# Table of maximum gap near the Fermi level and maximum atomic spin moment for point defects in crystals that contain oxygen

The following table contains the maximum gap near the Fermi level and maximum atomic spin moment of 7 point defects in crystals that contain oxygen. None of the values are measured. They were obtained from calculations with N12 in VASP. The crystal structures were relaxed beforehand with a different method, r2SCAN.

```
crystal    crystal structure                        defect  max. gap near the Fermi level (eV)  max. spin moment of an atom (μB)
ZnO                 wurtzite    Pt-doped, cell of 36 atoms                               0.451                              1.15
BiFeO3                   R3c    Ga-doped, cell of 40 atoms                               0.682                              3.61
LaAlO3                  R-3c                        25% Pb                               1.432                              0.24
GeO2                  P3_121    Ni-doped, cell of 27 atoms                               1.544                              1.87
SrCaTi2O6              I-42m  Ti vacancy, cell of 39 atoms                               1.686                              0.41
BaTiO3                   R3m    Rb-doped, cell of 45 atoms                               2.315                              0.04
YTaO4                   P2/c    Ca-doped, cell of 24 atoms                               4.052                              0.07
```

A larger maximum atomic spin moment usually goes together with a smaller maximum gap near the Fermi level in this table. Not every pair follows this rule. With 3.61 μB against 1.15 μB, Ga-doped BiFeO3 has a larger maximum atomic spin moment than Pt-doped ZnO, but its maximum gap near the Fermi level is larger: 0.682 eV compared with 0.451 eV.